Calculated effective electron mass and effective hole mass across crystals that contain tellurium

Using LDA in GPAW 26.7.0 with local orbitals, we calculated the effective electron mass and effective hole mass of 11 crystals that contain tellurium, and the results are listed below. Before these calculations, the crystal structures were relaxed with rev-vdW-DF2.

| crystal | structure | electron mass (mₑ) | hole mass (mₑ) |
|---|---|---|---|
| GeBi3SbTe7 | P3m1 | 0.1 | 0.074 |
| Ge4TeSe3 | Cmc2_1 | 0.2 | 0.332 |
| Sn4TeSe3 | Pm | 0.2 | 0.313 |
| Ge4TeSe3 | Pm | 0.2 | 0.368 |
| Ge4Te2SeS | Cm | 0.2 | 0.315 |
| Bi2Sb2Te3SeS2 | Cm | 0.3 | 0.329 |
| Ge2Sn2TeSe2S | Pm | 0.4 | 0.313 |
| W2TeS3 | Pmn2_1 | 0.4 | 1.520 |
| W3MoTe8 | P-6m2 | 0.5 | 0.525 |
| WMoTe2Se2 | Cm | 0.5 | 1.450 |
| MoTeSe | P6_3mc | 0.5 | 1.156 |

The table spans effective hole mass values from 0.074 mₑ for GeBi3SbTe7 up to 1.520 mₑ for W2TeS3. In most cases, the crystals with a larger effective electron mass also show a larger effective hole mass. Counterexample: Ge2Sn2TeSe2S, effective electron mass 0.4 mₑ, effective hole mass 0.313 mₑ, against Ge4TeSe3 (Pm), effective electron mass 0.2 mₑ, effective hole mass 0.368 mₑ. The effective electron mass is larger for Ge2Sn2TeSe2S, the effective hole mass smaller. Splitting the table, the 3 entries that contain tungsten come out at a mean effective hole mass of 1.165 mₑ, compared with 0.400 mₑ for the remainder.

These results do not show which of the crystals can be made, and some of them have only ever existed on paper.